The table gives effective electron mass, density and shear modulus for 10 crystals of space group F-43m that contain oxygen, calculated with PBE in GPAW.

| crystal | electron mass (mₑ) | density (g/cm³) | shear modulus (GPa) |
|---|---|---|---|
| TiSiO4 | 3.8 | 1.8 | 25.5 |
| CaMgRh4O8 | 1.2 | 5.8 | 38.6 |
| MgZnAl4O8 | 0.4 | 3.9 | 98.4 |
| SnSiO4 | 0.5 | 2.6 | 22.0 |
| ZnAl4CdO8 | 0.3 | 4.7 | 79.2 |
| BaSrHfTiO6 | 0.7 | 6.7 | 99.0 |
| ZrSiO4 | 0.7 | 2.1 | 20.1 |
| HfSiO4 | 0.6 | 3.2 | 21.5 |
| MgZnIn4O8 | 0.2 | 6.1 | 58.5 |
| Mg4SnPbO8 | 0.2 | 5.5 | 59.5 |

A higher shear modulus tends to go with a higher density, though not in every case. MgZnAl4O8 and CaMgRh4O8 are an exception. The shear modulus of MgZnAl4O8, 98.4 GPa, exceeds that of CaMgRh4O8, 38.6 GPa, yet the density of MgZnAl4O8 is lower: 3.9 g/cm³ against 5.8 g/cm³. Not all of these crystals need be possible to make. Some of them exist only on paper, and calculations like these cannot tell which.